The following table gives calculated values for 9 crystals that contain carbon: the formation energy, density and minimum direct gap, obtained with HSE06 in the unnamed plane-wave code.

| crystal | formation energy (eV/atom) | density (g/cm³) | minimum direct gap (eV) |
|---|---|---|---|
| Na2CO3 (P6_3/mmc) | -1.7810 | 2.4 | 5.0 |
| Mg2C3 (C2/m) | 0.1741 | 2.6 | 3.1 |
| Mg2C (antifluorite) | 0.2127 | 2.5 | 2.3 |
| ScAl3C3 (P6_3/mmc) | -0.4867 | 3.3 | 2.3 |
| TiSiC2 (P-4m2) | -0.1297 | 3.6 | 1.6 |
| ScIn3C3 (P6_3/mmc) | 0.4946 | 6.6 | 1.1 |
| YIn3C3 (P6_3/mmc) | 0.4380 | 6.9 | 1.1 |
| LuIn3C3 (P6_3/mmc) | 0.4636 | 8.3 | 1.0 |
| Ca2C (antifluorite) | 0.3613 | 2.5 | 0.8 |

On the whole, the formation energy and the minimum direct gap move in opposite directions: where the formation energy is higher, the minimum direct gap is mostly smaller. An exception can be seen in ScIn3C3 and Ca2C. With a formation energy of 0.4946 eV/atom against 0.3613 eV/atom, ScIn3C3 has the higher formation energy, and still its minimum direct gap is larger: 1.1 eV against 0.8 eV for Ca2C.

If we take only the 3 crystals that contain indium, the mean formation energy is 0.4654 eV/atom. The crystals outside this group give a mean of -0.2749 eV/atom. No crystal in the table has a formation energy above that of ScIn3C3, which is 0.4946 eV/atom, and none has one below that of Na2CO3, which is -1.7810 eV/atom.